Density and volume per atom of crystals that contain oxygen

Collected below are 11 crystals that contain oxygen and their density and volume per atom, each value the result of a PET-MAD-S 1.6+D3(BJ) calculation in UPET 0.3.1.

| crystal | structure | density (g/cm³) | volume per atom (Å³) |
|---|---|---|---|
| YNbO4 | I-4m2 | 4.7 | 14.6 |
| ZrTiO4 | Pc | 5.2 | 10.9 |
| Bi2O3 | Fdd2 | 9.3 | 16.6 |
| KClO3 | P2_1/m | 2.5 | 16.6 |
| HfTi3O8 | Cmmm | 5.7 | 10.8 |
| LuYO3 | R3c | 7.5 | 13.9 |
| V2GaBiO8 | P-1 | 6.2 | 11.4 |
| ThO2 | fluorite | 10.0 | 14.5 |
| LaSO | Cmce | 5.4 | 19.1 |
| TiO2 | P6_222 | 2.3 | 19.6 |
| SiO2 | fluorite | 4.3 | 7.7 |

Looking at volume per atom alone, TiO2 leads with 19.6 Å³, and SiO2 trails with 7.7 Å³. Knowing the volume per atom of a crystal here says little about its density. Density is simply the mean atomic mass divided by the volume per atom. With the mass in u and the volume in Å³, multiplying by 1.6605 gives the density in g/cm³. YNbO4 and ThO2 have nearly the same volume per atom, 14.6 Å³ and 14.5 Å³, but clearly different densities: 4.7 g/cm³ and 10.0 g/cm³.